## Fermi velocity, lattice parameter a and band gap for a set of crystals with the half-Heusler structure

The table lists the Fermi velocity, lattice parameter a and band gap of 9 crystals with the half-Heusler structure. All values were calculated with LAK in VASP 6.6.1.

| crystal | mean Fermi velocity (×10⁵ m/s) | a (Å) | band gap (eV) |
|---|---|---|---|
| MgPdSb | 8.22 | 6.3900 | 0.0 |
| MgPtSb | 8.41 | 6.3431 | 0.0 |
| ZnAuAs | 7.76 | 6.2615 | 0.0 |
| TiAlMo | 2.04 | 6.1691 | 0.0 |
| MgNiSb | 6.75 | 6.1055 | 0.0 |
| TiMoSi | 2.06 | 6.0348 | 0.0 |
| MgAuN | 2.91 | 5.6034 | 0.0 |
| AlCoCu | 3.07 | 5.5542 | 0.0 |
| VNiSi | 1.63 | 5.5013 | 0.0 |

The lattice parameter a is largest for MgPdSb, with 6.3900 Å. It is smallest for VNiSi, with 5.5013 Å. Crystals with a higher Fermi velocity mostly have a larger lattice parameter a as well. There are exceptions. AlCoCu does not fit the pattern when set beside TiAlMo. Its Fermi velocity is higher (3.07 ×10⁵ m/s against 2.04 ×10⁵ m/s). Its lattice parameter a is smaller (5.5542 Å against 6.1691 Å). The lattice parameter a averages 6.2795 Å over the 3 crystals that contain antimony. Over the rest it averages 5.8540 Å.